For each of 12 crystals of space group Pm-3m, the following table gives the shear modulus and transverse speed of sound as calculated with SevenNet-l3i5 in SevenNet 0.13.0.

| crystal | shear modulus (GPa) | transverse speed of sound (km/s) |
|---|---|---|
| Ti3NbN4 | 122.32 | 4.490 |
| Zr3HfN4 | 121.48 | 3.736 |
| Zr3NbN4 | 113.78 | 3.938 |
| Hf3NbN4 | 101.47 | 2.865 |
| FeNi3O4 | 93.17 | 3.834 |
| Mg3ZnO4 | 91.77 | 4.626 |
| VCo3N | 63.90 | 2.850 |
| MgSc3O | 37.27 | 3.400 |
| Zn3PbS4 | 30.93 | 2.343 |
| Pt4SeS3 | 23.87 | 1.435 |
| Sn3PbTe4 | 21.92 | 1.818 |
| K3TlCl4 | 8.56 | 1.725 |

With 122.32 GPa, Ti3NbN4 shows the highest shear modulus in the table, while the lowest shear modulus, 8.56 GPa, belongs to K3TlCl4. In most cases, a higher transverse speed of sound goes together with a higher shear modulus. This does not hold for Mg3ZnO4 compared with Zr3HfN4. With a higher transverse speed of sound, 4.626 km/s versus 3.736 km/s, Mg3ZnO4 nonetheless has a lower shear modulus, 91.77 GPa versus 121.48 GPa. A mean shear modulus of 104.59 GPa is found for the 5 entries that contain nitrogen, while the remaining entries give 43.93 GPa.